### Crystals that contain indium and their density, mean nearest-neighbour distance and density of states near the Fermi level

In this section I turn to 7 crystals that contain indium. Their density, mean nearest-neighbour distance and density of states near the Fermi level, as listed below, come from calculations with r2SCAN+SOC that I carried out in the unnamed code. The column of mean atomic masses stands apart from the others: its values follow from the composition alone.

| crystal | density (g/cm³) | mean nearest-neighbour distance (Å) | mean atomic mass (u) | DOS within 0.2 eV of the Fermi level (states/eV per atom) |
|---|---|---|---|---|
| Ga3InBAs5 (R3m) | 5.34 | 2.364 | 70.9 | 0.019 |
| Ga3InBSb5 (R3m) | 5.62 | 2.566 | 94.4 | 0.042 |
| InBSb2 (P3m1) | 5.89 | 2.442 | 92.3 | 0.193 |
| LaIn3 (Cu3Au type) | 7.42 | 3.370 | 120.8 | 0.504 |
| Nb2InC (P6_3/mmc) | 8.20 | 2.401 | 78.2 | 0.435 |
| In2Ni3Sb (P6/mmm) | 8.57 | 2.614 | 87.9 | 0.655 |
| InAg6Sn (P-6m2) | 9.84 | 2.940 | 110.1 | 0.291 |

The mean nearest-neighbour distance ranges from 2.364 Å for Ga3InBAs5 to 3.370 Å for LaIn3. Looking down the table, I see that the crystals with a larger mean nearest-neighbour distance mostly show a higher mean atomic mass too. Consider In2Ni3Sb and Ga3InBSb5. The mean nearest-neighbour distance is 2.614 Å for In2Ni3Sb and 2.566 Å for Ga3InBSb5, so In2Ni3Sb has the larger mean nearest-neighbour distance. Its mean atomic mass, however, is lower: 87.9 u, as against 94.4 u.